We ran LDA (VWN) calculations in FLEUR MaX-R8.1 for 14 crystals that contain oxygen. The table shows the resulting maximum atomic spin moments. Geometries were taken from an earlier relaxation with PBE. Mean atomic masses come from the formulas, not from the calculations.

| crystal | structure | max. spin moment of an atom (μB) | mean atomic mass (u) |
|---|---|---|---|
| TiRuPb2O6 | P4/mmm | 0.00 | 65.9 |
| CaIrO3 | Cmcm | 0.00 | 56.1 |
| RuPbO3 | cubic perovskite | 0.69 | 71.3 |
| VO2 | P4_2/mnm | 0.86 | 27.6 |
| Zr2HfMoO8 | P-4m2 | 1.39 | 48.7 |
| Sr2LaRuO6 | R-3 | 1.75 | 51.1 |
| CoSnO2 | Pmmm | 2.14 | 52.4 |
| BaMnO3 | P6_3/mmc | 2.55 | 48.1 |
| FeRuBi2O6 | C2/m | 3.12 | 67.1 |
| NdO | rock salt | 3.36 | 80.1 |
| La2ScFeO6 | R-3 | 3.46 | 47.5 |
| FeRuBi2O6 | R3 | 3.53 | 67.1 |
| EuTiO3 | cubic perovskite | 6.61 | 49.6 |
| Gd2O3 | P-3m1 | 6.90 | 72.5 |

There is no clear trend between maximum atomic spin moment and mean atomic mass among these crystals.

Whether every crystal here can be made is not clear from these calculations. Some are hypothetical.